Calculated longitudinal speed of sound and shear modulus of crystals with the Heusler structure that contain cobalt

Calculations with PET-OMat-S in UPET were carried out for 7 crystals with the Heusler structure that contain cobalt. The table gives the resulting longitudinal speed of sound and shear modulus.

```json
[
  {"crystal": "Al2CoCu", "longitudinal speed of sound (km/s)": 6.194, "shear modulus (GPa)": 61.29},
  {"crystal": "MnGaCo2", "longitudinal speed of sound (km/s)": 6.179, "shear modulus (GPa)": 101.43},
  {"crystal": "Al2CoNi", "longitudinal speed of sound (km/s)": 6.431, "shear modulus (GPa)": 65.52},
  {"crystal": "Mn2FeCo", "longitudinal speed of sound (km/s)": 5.767, "shear modulus (GPa)": 96.41},
  {"crystal": "TiCo2Sn", "longitudinal speed of sound (km/s)": 5.744, "shear modulus (GPa)": 90.30},
  {"crystal": "In2CoCu", "longitudinal speed of sound (km/s)": 3.872, "shear modulus (GPa)": 26.20},
  {"crystal": "Ti2FeCo", "longitudinal speed of sound (km/s)": 6.113, "shear modulus (GPa)": 64.99}
]
```

The longitudinal speed of sound and the shear modulus do not appear to be related in any clear way here. For Al2CoCu and MnGaCo2 the longitudinal speed of sound is 6.194 km/s and 6.179 km/s, nearly equal, whereas the shear modulus is clearly different, 61.29 GPa and 101.43 GPa.